**Formation energy and density of states near the Fermi level for a set of crystals that contain tellurium**

We calculated formation energy and density of states near the Fermi level for 10 crystals that contain tellurium. The method was r2SCAN+rVV10, and the program was VASP. Unlike the other columns, the mean atomic mass follows from the formula and was not calculated.

```
crystal,structure,mean atomic mass (u),formation energy (eV/atom),DOS within 0.2 eV of the Fermi level (states/eV per atom)
TeO2,Aea2,53.20,-0.86,0.026
TiTeSe,P-6m2,84.81,-0.91,0.422
Cu2Ag2TeSe,P4mm,91.57,-0.05,0.070
NbMoTeSe3,P3m1,92.23,-0.71,0.532
TaWTeS3,P3m1,98.09,-0.87,0.428
GeTe,NiAs type,100.11,0.04,0.141
TaWTeSe3,P3m1,121.55,-0.58,0.489
PtWTe2Se2,Pm,132.01,-0.20,0.332
PtMoTe4,P2/m,133.57,-0.16,0.603
ReTe2,P6_3/mmc,147.14,0.16,0.710
```

ReTe2 has the highest density of states near the Fermi level in the table, at 0.710 states/eV per atom. TeO2 has the lowest, at 0.026 states/eV per atom. Crystals with a higher density of states near the Fermi level mostly have a higher mean atomic mass as well. The tendency does not hold for NbMoTeSe3 and PtWTe2Se2. NbMoTeSe3 has a higher density of states near the Fermi level (0.532 states/eV per atom vs. 0.332 states/eV per atom). Its mean atomic mass is nonetheless lower (92.23 u vs. 132.01 u). TiTeSe likewise runs against the tendency when compared with GeTe. The density of states near the Fermi level of TiTeSe is 0.422 states/eV per atom, which is higher than the 0.141 states/eV per atom of GeTe. Its mean atomic mass, however, is 84.81 u and thus lower than 100.11 u.